# Worked example: substitution energy, change in volume per atom and maximum gap near the Fermi level of point defects in crystals that contain silver

The table lists the substitution energy, change in volume per atom and maximum gap near the Fermi level of 7 point defects in crystals that contain silver. All values were calculated with PBE in VASP.

| crystal | crystal structure | defect | substitution energy (eV) | change in volume (%) | max. gap near the Fermi level (eV) |
|---|---|---|---|---|---|
| Li2AgSb | Cmcm | Te-doped, cell of 32 atoms | -0.36 | 0.0 | 0.213 |
| TlAgSe | Pnma | Sb-doped, cell of 24 atoms | 1.24 | 1.4 | 0.348 |
| Cu3Ag3N2 | P-4m2 | Mg-doped, cell of 32 atoms | -1.10 | 0.1 | 0.413 |
| Cu3AgO2 | R-3m | Li-doped, cell of 24 atoms | -2.42 | -2.8 | 0.710 |
| Ag2BrCl | Imma | Pb-doped, cell of 32 atoms | -0.07 | 3.2 | 0.864 |
| AlAgSe2 | I-42d | Hg-doped, cell of 32 atoms | 2.54 | 1.8 | 0.891 |
| AlAgO2 | R-3m | In-doped, cell of 28 atoms | 4.34 | 4.5 | 1.269 |

In-doped AlAgO2 has the largest maximum gap near the Fermi level in the table, 1.269 eV. The smallest maximum gap near the Fermi level belongs to Te-doped Li2AgSb, with 0.213 eV. Crystals with a larger maximum gap near the Fermi level mostly have a larger change in volume per atom as well. Not every pair follows the trend. Take Li-doped Cu3AgO2 and Sb-doped TlAgSe, with a maximum gap near the Fermi level of 0.710 eV and 0.348 eV. The change in volume per atom values are -2.8 % and 1.4 %. So the change in volume per atom of Li-doped Cu3AgO2 is smaller, against the trend. Each defect is neutral. Its energy assumes that atoms are exchanged with the pure elements.